The table below lists the shear modulus, density, Debye temperature and entropy at 298 K of 15 crystals that contain aluminium, all calculated with PBEsol in VASP.

| crystal | structure | shear modulus (GPa) | density (g/cm³) | elastic Debye temperature (K) | entropy at 298 K (J/(K·mol of atoms)) |
|---|---|---|---|---|---|
| NbAlO4 | P2/c | 92 | 5.082 | 657 | 14.37 |
| Al2BP3 | Imm2 | 62 | 2.541 | 632 | 17.96 |
| Al8Ru3Os | Immm | 135 | 7.160 | 596 | 22.37 |
| BeAl2Rh3 | P-3m1 | 120 | 8.369 | 542 | 23.60 |
| Al3Cu2Ru | P4/mmm | 86 | 6.559 | 508 | 27.52 |
| NbAlRh2 | P4/mmm | 115 | 9.507 | 476 | 29.15 |
| GaAlP2 | P-4m2 | 49 | 3.245 | 472 | 23.88 |
| Al2InP2N | P3m1 | 45 | 3.669 | 441 | 22.13 |
| AlNiCu | Imm2 | 52 | 7.044 | 401 | 28.48 |
| Al2GaAs3 | P3m1 | 41 | 4.220 | 362 | 29.59 |
| AlGa2As3 | P3m1 | 42 | 4.755 | 347 | 31.37 |
| Al3Pt | Pm-3n | 49 | 7.609 | 343 | 34.31 |
| AlIn2AsP2 | I-4m2 | 33 | 4.455 | 314 | 30.89 |
| Al2BSb3 | P3m1 | 33 | 4.668 | 301 | 30.25 |
| AlInHgSe4 | I-4 | 16 | 5.753 | 186 | 40.30 |

- Of all entries, NbAlO4 has the highest Debye temperature at 657 K, and AlInHgSe4 has the lowest Debye temperature at 186 K.
- A higher Debye temperature mostly comes with a lower entropy at 298 K in this table, though not in every case.
- Counterexample: Al3Cu2Ru, Debye temperature 508 K, entropy at 298 K 27.52 J/(K·mol of atoms), against Al2InP2N, Debye temperature 441 K, entropy at 298 K 22.13 J/(K·mol of atoms). The Debye temperature is higher for Al3Cu2Ru, the entropy at 298 K higher.
- Of the crystals listed, 3 contain indium. Their mean Debye temperature is 314 K, while the others have a mean of 470 K.